## A table of crystals of three elements with their density, mean nearest-neighbour distance and minimum direct gap

For 9 crystals of three elements, the table gives the density, mean nearest-neighbour distance and minimum direct gap. These are calculated values, obtained with PBE in the unnamed code. Unlike the other columns, the mean atomic mass needs no calculation of this kind, since the formula alone fixes it.

| crystal | structure | density (g/cm³) | mean nearest-neighbour distance (Å) | mean atomic mass (u) | minimum direct gap (eV) |
|---|---|---|---|---|---|
| Cr2MoSi6 | C222 | 5.4 | 2.48 | 40.94 | 0.43 |
| GaAlAs2 | R3m | 4.3 | 2.48 | 61.64 | 0.68 |
| Mn2AsCl | P-6m2 | 4.7 | 2.62 | 55.06 | 0.84 |
| Mg3Cd2O5 | Immm | 5.6 | 2.16 | 37.77 | 1.76 |
| ZrTi3O8 | P2 | 4.6 | 1.90 | 30.23 | 2.73 |
| TiSnO4 | P2_1 | 2.7 | 1.86 | 38.43 | 2.77 |
| HfSeO5 | Pnma | 4.5 | 1.73 | 48.21 | 2.78 |
| Mg3ZnO4 | R-3m | 4.3 | 2.13 | 25.29 | 3.15 |
| AlBN2 | Pmc2_1 | 3.3 | 1.67 | 16.45 | 4.54 |

In most of the table, the minimum direct gap falls as the mean nearest-neighbour distance rises, so that a larger mean nearest-neighbour distance tends to come with a smaller minimum direct gap. Mg3ZnO4 and TiSnO4 go against the tendency. Although the mean nearest-neighbour distance of Mg3ZnO4 is larger (2.13 Å versus 1.86 Å), its minimum direct gap is larger than that of TiSnO4 (3.15 eV versus 2.77 eV). The minimum direct gap is largest for AlBN2, at 4.54 eV, and smallest for Cr2MoSi6, at 0.43 eV.